### Data set on point defects in crystals that contain lithium: density of states near the Fermi level and substitution energy

This section reports the density of states near the Fermi level and substitution energy of 9 point defects in crystals that contain lithium. The values were calculated with GPAW 26.7.0, using PBEsol.

| crystal | crystal structure | defect | DOS within 0.4 eV of the Fermi level (states/eV per atom) | substitution energy (eV) |
|---|---|---|---|---|
| LiMgSb | half-Heusler | Te-doped, cell of 24 atoms | 0.1 | -0.839 |
| Li4RhH4 | I4/m | Pd-doped, cell of 36 atoms | 0.1 | 0.293 |
| LiAl | I4_1/amd | Au-doped, −0.75% biaxial strain in the (001) plane, cell of 32 atoms | 0.2 | -0.440 |
| LiBi | P4/mmm | Pb-doped, cell of 32 atoms | 0.3 | 0.181 |
| Li5Tl2 | R-3m | Ag-doped, cell of 28 atoms | 0.3 | 0.503 |
| Li3Zn | Fm-3m | Sn-doped, cell of 32 atoms | 0.4 | -1.447 |
| Li6ZnCd | R-3m | Cu-doped, cell of 32 atoms | 0.4 | 0.001 |
| Li | R-3m | Y-doped, cell of 48 atoms | 0.5 | 0.947 |
| LiIr | WC type | Pt-doped, cell of 36 atoms | 0.6 | -0.663 |

The substitution energies range from -1.447 eV for Sn-doped Li3Zn to 0.947 eV for Y-doped Li. No tendency linking the density of states near the Fermi level to the substitution energy could be identified from these data.